# Calculated mean nearest-neighbour distance and surface energy for films with (11-20) faces that contain sulfur

Each of the 15 films with (11-20) faces that contain sulfur in the table was calculated with PET-OMat-S in UPET, and the table gives the resulting mean nearest-neighbour distance and surface energy.

```
crystal           crystal structure    film  mean nearest-neighbour distance (Å)  surface energy (J/m²)
Mn2SeS(11-20)                  P3m1   4.0 Å                                 2.40                   0.35
Zn2SeS(11-20)                   R3m   3.9 Å                                 2.31                   0.25
La2SO2(11-20)                 P-3m1   6.0 Å                                 2.44                   0.85
KScTeS(11-20)                   R3m   6.1 Å                                 2.73                   0.42
Cd5Te4S(11-20)                  R3m   4.5 Å                                 2.70                   0.15
CdHgS2(11-20)                   R3m   4.2 Å                                 2.48                   0.20
Cd2HgSeS2(11-20)               P3m1   8.5 Å                                 2.53                   0.24
CsCrS2(11-20)                  R-3m   5.5 Å                                 2.61                   0.24
Mg4TeS3(11-20)                 P3m1   4.2 Å                                 2.46                   0.32
MgCd2SeS2(11-20)               P3m1   6.3 Å                                 2.48                   0.41
NaBiS2(11-20)                  R-3m   8.0 Å                                 2.64                   0.34
CdS(11-20)                 wurtzite  10.3 Å                                 2.52                   0.32
LiAlS2(11-20)                  P3m1  11.3 Å                                 2.23                   0.25
CdZnS2(11-20)                   R3m   4.0 Å                                 2.33                   0.26
Zn3BeSeS3(11-20)               P3m1   5.6 Å                                 2.23                   0.31
```

The surface energy ranges from 0.15 J/m² for Cd5Te4S(11-20) to 0.85 J/m² for La2SO2(11-20). Sorting the crystals by mean nearest-neighbour distance does not bring any clear order into their surface energies.